Calculated maximum atomic spin moment, degree of spin polarisation near the Fermi level, Fermi velocity and density of crystals that contain iron

We calculated the maximum atomic spin moment, degree of spin polarisation near the Fermi level, Fermi velocity and density of 11 crystals that contain iron using r2SCAN as implemented in the unnamed code, and the results are collected in the following table.

| crystal | structure | max. spin moment of an atom (μB) | degree of spin polarisation (%) | mean Fermi velocity (×10⁵ m/s) | density (g/cm³) |
|---|---|---|---|---|---|
| MnFe3 | Cu3Au type | 3.569 | 53 | 4.196 | 7.22 |
| FeTe | NiAs type | 2.882 | 41 | 3.212 | 7.62 |
| FeNi | Pmma | 3.031 | 51 | 4.733 | 8.44 |
| VFeRu2 | Heusler | 3.371 | 26 | 4.302 | 9.68 |
| ThFe2 | I4/mmm | 2.488 | 59 | 3.016 | 9.76 |
| FePd | R-3m | 3.214 | 69 | 3.944 | 9.79 |
| FePd | P4/mmm | 3.268 | 59 | 5.116 | 9.84 |
| FeCo2Pb | Heusler | 3.201 | 81 | 9.453 | 11.28 |
| Fe2PtSn | F-43m | 3.141 | 22 | 5.868 | 11.77 |
| GaFe2Pt | F-43m | 3.029 | 34 | 4.802 | 11.81 |
| TaFeRu2 | Heusler | 3.474 | 25 | 4.962 | 12.54 |

Across the table, the density generally follows the Fermi velocity: where the Fermi velocity is higher, the density is usually higher too. Not all pairs follow the trend. For MnFe3, the Fermi velocity is higher than for ThFe2 (4.196 ×10⁵ m/s against 3.016 ×10⁵ m/s), while the density of MnFe3 (7.22 g/cm³) is lower than that of ThFe2 (9.76 g/cm³).